# Computed maximum atomic spin moment and maximum gap near the Fermi level across hydrogen interstitials

Listed here are 15 hydrogen interstitials with their maximum atomic spin moment and maximum gap near the Fermi level, each obtained from an HSE06@PBE calculation in GPAW 26.7.0. Relaxation of the structures had been done with r2SCAN before this step.

```
crystal   crystal structure                            defect  max. spin moment of an atom (μB)  max. gap near the Fermi level (eV)
SiO2                     C2  H interstitial, cell of 25 atoms                             0.264                                 6.7
AlF3                   R-3c  H interstitial, cell of 33 atoms                             0.274                                 5.5
BaSr3F8               Pm-3m  H interstitial, cell of 25 atoms                             0.257                                 5.2
SrF2               fluorite  H interstitial, cell of 25 atoms                             0.258                                 5.2
CaF2               fluorite  H interstitial, cell of 25 atoms                             0.258                                 5.0
LuYTa2O8                 C2  H interstitial, cell of 25 atoms                             0.418                                 4.5
Al2O3                  R-3c  H interstitial, cell of 41 atoms                             0.242                                 3.6
AlBN2                Pmc2_1  H interstitial, cell of 65 atoms                             0.111                                 3.1
KH                rock salt  H interstitial, cell of 33 atoms                             0.031                                 2.9
KBr               CsCl type  H interstitial, cell of 33 atoms                             0.196                                 2.7
AlN                wurtzite  H interstitial, cell of 49 atoms                             0.187                                 2.5
MgS                wurtzite  H interstitial, cell of 37 atoms                             0.201                                 2.5
CaH2                   Pnma  H interstitial, cell of 25 atoms                             0.055                                 2.2
ZnBeSe2                 R3m  H interstitial, cell of 29 atoms                             0.155                                 1.7
Mg2SeS                  R3m  H interstitial, cell of 33 atoms                             0.186                                 1.6
```

Among these crystals, the H interstitial in LuYTa2O8 has the largest maximum atomic spin moment (0.418 μB) and the H interstitial in KH the smallest (0.031 μB). Crystals with a larger maximum atomic spin moment mostly have a larger maximum gap near the Fermi level as well, though not in every case. The trend does not hold for the H interstitial in Mg2SeS and the H interstitial in KH. Although the H interstitial in Mg2SeS has the larger maximum atomic spin moment (0.186 μB against 0.031 μB), its maximum gap near the Fermi level is smaller: 1.6 eV against 2.9 eV. For the rest of the table the mean maximum atomic spin moment is 0.181 μB, whereas the 3 crystals that contain oxygen average 0.308 μB.